Overview of density of states near the Fermi level and substitution energy in point defects in crystals that contain titanium

The table lists the density of states near the Fermi level and substitution energy of 8 point defects in crystals that contain titanium, calculated with PBEsol in VASP.

| crystal | crystal structure | defect | DOS within 0.4 eV of the Fermi level (states/eV per atom) | substitution energy (eV) |
|---|---|---|---|---|
| Ti2WMoSi4 | Pmm2 | Pb-doped, cell of 32 atoms | 0.5 | 4.611 |
| Ti3Se4 | P6_3/m | Te-doped, cell of 28 atoms | 0.6 | 0.850 |
| Ti4Cu2O | F-43m | Zn-doped, cell of 28 atoms | 1.0 | −0.301 |
| TiTaAl2 | Cmmm | Zr-doped, cell of 36 atoms | 0.6 | −0.248 |
| Ti5Si3C | P6_3/mcm | Zr-doped, cell of 36 atoms | 0.6 | 0.698 |
| TiTa2MoC2 | P3m1 | W-doped, cell of 24 atoms | 0.4 | 0.440 |
| Ti4Si3Ge | Fmmm | Ni-doped, cell of 32 atoms | 0.6 | −0.364 |
| ScTiN2 | P4/mmm | Pb-doped, cell of 32 atoms | 0.3 | 8.865 |

As a rule, the density of states near the Fermi level falls as the substitution energy rises, although individual crystals deviate. Te-doped Ti3Se4 is an exception to this: its substitution energy is higher than that of W-doped TiTa2MoC2 (0.850 eV against 0.440 eV), yet its density of states near the Fermi level is higher (0.6 states/eV per atom against 0.4 states/eV per atom). The substitution energy ranges from −0.364 eV for Ni-doped Ti4Si3Ge to 8.865 eV for Pb-doped ScTiN2.

The defects are neutral, and their energies are for atoms exchanged with the pure elements.